The following table lists 9 crystals that contain oxygen together with their elastic constant C33, elastic constant C12, Debye temperature and volume per atom, values that were obtained from SevenNet-0 calculations carried out in SevenNet.

| crystal | structure | C33 (GPa) | C12 (GPa) | elastic Debye temperature (K) | volume per atom (Å³) |
|---|---|---|---|---|---|
| YSc2AlO6 | P-6m2 | 247 | 144.07 | 522.06 | 12.6 |
| ScGa3O6 | R3 | 279 | 162.86 | 552.19 | 10.5 |
| Mg6HgO7 | I4/mmm | 210 | 92.24 | 534.15 | 10.7 |
| Ni2O3 | R-3c | 216 | 114.60 | 352.62 | 9.5 |
| Sm2NbVO8 | I-4 | 175 | 118.14 | 349.66 | 13.2 |
| Ta2CO | P-6m2 | 491 | 139.40 | 288.89 | 11.3 |
| Mg4OF6 | P4_2/nmc | 148 | 70.02 | 497.89 | 10.7 |
| Sr2RuPbO6 | P4/mmm | 192 | 107.82 | 368.52 | 14.6 |
| MgCoO3 | R-3 | 193 | 97.06 | 500.56 | 9.7 |

Within this set, ScGa3O6 has the highest elastic constant C12, at 162.86 GPa, whereas Mg4OF6 has the lowest elastic constant C12, at 70.02 GPa. As a rough tendency, rather than a strict rule, the elastic constant C12 is higher for those crystals whose elastic constant C33 is higher. The comparison between Mg6HgO7 and Sm2NbVO8 does not fit this picture. The elastic constant C33 of Mg6HgO7 is 210 GPa, higher than the 175 GPa of Sm2NbVO8, but the elastic constant C12 of Mg6HgO7 is lower, at 92.24 GPa compared with 118.14 GPa.

Calculations like these leave open whether all of the crystals can be produced, and a number of them have so far existed only on paper.